# Surface energy, work function and band gap for films with (100) faces that contain arsenic

The table gives surface energy, work function and band gap for 16 films with (100) faces that contain arsenic, calculated with PBEsol in VASP.

```
crystal,crystal structure,film,surface energy (J/m²),work function (eV),band gap (eV)
NiRhAs(100),P4/nmm,8.9 Å,1.8,4.96,0.000
RuAs2(100),Pnnm,5.4 Å,2.3,4.76,0.000
TaSiAs(100),P4/nmm,5.2 Å,2.2,4.70,0.000
Co2W2BAs(100),Pmn2_1,3.4 Å,2.7,4.64,0.000
RuAsN(100),Pmn2_1,4.2 Å,1.7,4.62,0.000
NbAs(100),I4_1md,5.2 Å,2.6,4.60,0.000
AlGa2Sb2As(100),I-4m2,8.0 Å,0.5,4.48,0.000
MnCoAs(100),Pmm2,5.3 Å,1.6,4.32,0.000
CaCoNiAs2(100),I-4m2,8.0 Å,1.1,4.29,0.000
Zr4As4C(100),I4/mmm,7.0 Å,0.8,4.21,0.000
In2WMoAs2(100),C2/m,9.3 Å,0.5,4.13,0.000
BaCu2AsP(100),I4mm,8.2 Å,0.7,4.10,0.000
LiZrSiAs(100),P4/nmm,7.3 Å,1.8,3.98,0.000
KCo2SbAs(100),I4mm,5.7 Å,1.1,3.44,0.000
La5As4P(100),Immm,6.5 Å,1.3,3.34,0.000
K5Sr2As3(100),I4/mmm,8.1 Å,0.4,2.47,0.000
```

On the whole, the work function is larger where the surface energy is higher. One exception: LiZrSiAs(100) has a higher surface energy than AlGa2Sb2As(100), 1.8 J/m² against 0.5 J/m², but a smaller work function, 3.98 eV against 4.48 eV.

La5As4P(100) and In2WMoAs2(100) give one more counter-example. With the higher surface energy of the two, 1.3 J/m² against 0.5 J/m², La5As4P(100) still has the smaller work function: 3.34 eV against 4.13 eV. At the top of the range in surface energy stands Co2W2BAs(100), with 2.7 J/m². At the bottom stands K5Sr2As3(100), with 0.4 J/m².